# How crystals that contain tantalum differ in mean nearest-neighbour distances

Calculations with SevenNet-0 in SevenNet 0.13.0 give the mean nearest-neighbour distances of 9 crystals that contain tantalum, collected in the table below. The column for mean atomic mass is the exception here: it is read off the formula, not computed.

```
crystal    structure  mean nearest-neighbour distance (Å)  mean atomic mass (u)
Ta2NbVO8        C222                                2.008                  52.8
TaClO2        P4/mmm                                2.082                  62.1
Sr2TaAlO6      Fm-3m                                2.108                  47.9
Ta2W2CN3        Imm2                                2.170                  98.0
ZrTaAlC3        C2/c                                2.209                  55.9
TaW2C3         P-6m2                                2.219                  97.4
ZrHfTaN3        Imm2                                2.233                  82.1
ZrTa2C3        P-3m1                                2.265                  81.5
TiTaW2          Pmmm                                2.776                 149.1
```

By and large, the higher the mean atomic mass, the larger the mean nearest-neighbour distance. The tendency has exceptions, among them Ta2W2CN3 and ZrTa2C3. Although the mean atomic mass of Ta2W2CN3 is higher, at 98.0 u against 81.5 u, its mean nearest-neighbour distance is smaller: 2.170 Å against 2.265 Å. Looking at mean nearest-neighbour distance alone, TiTaW2 leads with 2.776 Å, and Ta2NbVO8 trails with 2.008 Å.